# Calculated lattice parameter a and formation energy of crystals of space group Pmm2 that contain oxygen

Listed below are 13 crystals of space group Pmm2 that contain oxygen with their lattice parameter a and formation energy. These are calculated values, obtained with PBEsol in CP2K. I should add that the mean atomic mass comes from the formula, not from the calculations.

| crystal | a (Å) | mean atomic mass (u) | formation energy (eV/atom) |
|---|---|---|---|
| ZrTi2Pb3O9 | 3.996 | 63.5 | -2.4544 |
| Ba2TiSnO6 | 4.080 | 53.7 | -2.6836 |
| ZrHf2SiO8 | 3.452 | 50.4 | -3.1315 |
| BaHf2PbO6 | 4.139 | 79.8 | -3.1192 |
| Sr2HfTiO6 | 4.013 | 49.8 | -3.3858 |
| BaTi2PbO6 | 3.951 | 53.6 | -2.8185 |
| BaSrZrTiO6 | 4.078 | 46.0 | -3.2818 |
| BaZr2PbO6 | 4.191 | 62.3 | -2.9735 |
| ZrTiPb2O6 | 4.046 | 64.9 | -2.4788 |
| Sr2TiSnO6 | 4.017 | 43.8 | -2.6897 |
| HfTiPb2O6 | 4.035 | 73.7 | -2.5539 |
| ZrHf2SnO8 | 3.569 | 57.9 | -3.0729 |
| ZrHfSe2O2 | 3.914 | 76.6 | -2.2267 |

- The lattice parameter a is largest for BaZr2PbO6 and smallest for ZrHf2SiO8, at 4.191 Å and 3.452 Å.
- In this table, the lattice parameter a and the mean atomic mass do not appear to be related in any clear way.
- The mean lattice parameter a is 4.088 Å for the 5 crystals that contain barium, against 3.880 Å for the rest.
- Although the lattice parameter a of ZrTiPb2O6 and that of Sr2TiSnO6 are almost equal, at 4.046 Å and 4.017 Å, their mean atomic mass differs clearly: 64.9 u against 43.8 u.
- The lattice parameter a shows no steady trend down the group in the series BaTi2PbO6 3.951 Å, BaZr2PbO6 4.191 Å, BaHf2PbO6 4.139 Å.